The table lists 10 point defects in crystals that contain germanium with their gap between filled and empty levels and maximum atomic spin moment. Every value comes from my PBEsol calculations in Quantum ESPRESSO.

| crystal | crystal structure | defect | gap between filled and empty levels (eV) | max. spin moment of an atom (μB) |
|---|---|---|---|---|
| SiGeO4 | P2_1 | F interstitial, cell of 25 atoms | 0.579 | 0.470 |
| Mg2SiGeN4 | P2_1 | Fe-doped, cell of 32 atoms | 0.149 | 2.738 |
| CrGeTe3 | – | Ga-doped, sheet, cell of 30 atoms | 0.242 | 2.975 |
| LiTaGeO5 | C2/c | Bi-doped, cell of 32 atoms | 0.403 | 0.200 |
| Si3GeO8 | C2 | Ag-doped, cell of 24 atoms | 0.000 | 0.138 |
| Si2GeO6 | C2 | V-doped, cell of 36 atoms | 0.117 | 0.704 |
| Si4GeSnN8 | P1 | B-doped, cell of 28 atoms | 0.000 | 0.087 |
| GeSnO4 | Cmmm | Ge vacancy, cell of 23 atoms | 0.000 | 0.484 |
| Zn2SiGeN4 | Pc | Si vacancy, cell of 31 atoms | 0.000 | 0.486 |
| Al2Ga2GeO8 | Cm | Ga vacancy (4-fold site), cell of 25 atoms | 0.000 | 0.579 |

In this table, gap between filled and empty levels does not follow maximum atomic spin moment in any consistent direction.